### Calculated band gaps of crystals that contain aluminium

This table covers 9 crystals that contain aluminium. Their band gaps were obtained from calculations with revPBE+D3(BJ) in VASP 6.6.1. The calculations start from structures that had already been relaxed with PBE. The mean atomic mass is not a calculated result but follows directly from the chemical formula. The results say nothing about whether all of these crystals can be produced, and some are purely hypothetical.

```
crystal            band gap (eV)  mean atomic mass (u)
NaLiAl2O4 (Pc)               4.2                 18.49
Al2GaBN4 (Pm)                3.2                 23.82
AlP (zinc blende)            1.7                 28.98
AlGaCu2O4 (P-3m1)            1.2                 35.97
AlCuTe2 (I-42d)              1.1                 86.43
Al2GaSb3 (P3m1)              0.5                 81.49
AlInAs2 (R3m)                0.5                 72.91
CaAl2Ge2 (P-3m1)             0.0                 47.86
Al5Cu3 (Pm)                  0.0                 40.69
```

Crystals with a higher mean atomic mass generally have a smaller band gap. Take AlCuTe2 and Al5Cu3. The mean atomic mass of AlCuTe2 is higher, 86.43 u against 40.69 u, but its band gap, 1.1 eV, is larger than that of Al5Cu3, 0.0 eV.